# Mean nearest-neighbour distance and work function across sheets that contain zirconium

The table we put together listed the mean nearest-neighbour distance and work function of 12 sheets that contain zirconium, all calculated with PBEsol in VASP 6.6.1.

<table>
<tr><th>crystal</th><th>mean nearest-neighbour distance (Å)</th><th>work function (eV)</th></tr>
<tr><td>ZrWSe4</td><td>2.5771</td><td>4.92</td></tr>
<tr><td>Zr2Hf2Te3Se4S</td><td>2.6636</td><td>5.01</td></tr>
<tr><td>ZrHfTe2SeS</td><td>2.6710</td><td>5.03</td></tr>
<tr><td>Zr2Hf2TeSe3S4</td><td>2.5819</td><td>5.12</td></tr>
<tr><td>Zr2Se3S</td><td>2.6222</td><td>5.34</td></tr>
<tr><td>ZrHfV2Se5S3</td><td>2.4717</td><td>5.41</td></tr>
<tr><td>ZrHfVSe6</td><td>2.6703</td><td>5.48</td></tr>
<tr><td>ZrHf2PbTe4S4</td><td>2.6466</td><td>5.54</td></tr>
<tr><td>Zr2Sn2Te3SeS4</td><td>2.6503</td><td>5.55</td></tr>
<tr><td>ZrTiSnSe6</td><td>2.5919</td><td>5.57</td></tr>
<tr><td>Zr3VS8</td><td>2.4519</td><td>5.82</td></tr>
<tr><td>ZrHf3Sn4Se16</td><td>2.6727</td><td>5.87</td></tr>
</table>

Here work function did not follow mean nearest-neighbour distance in either direction in any clear way. Of all the crystals, ZrHf3Sn4Se16 had the largest mean nearest-neighbour distance, 2.6727 Å, and Zr3VS8 had the smallest mean nearest-neighbour distance, 2.4519 Å.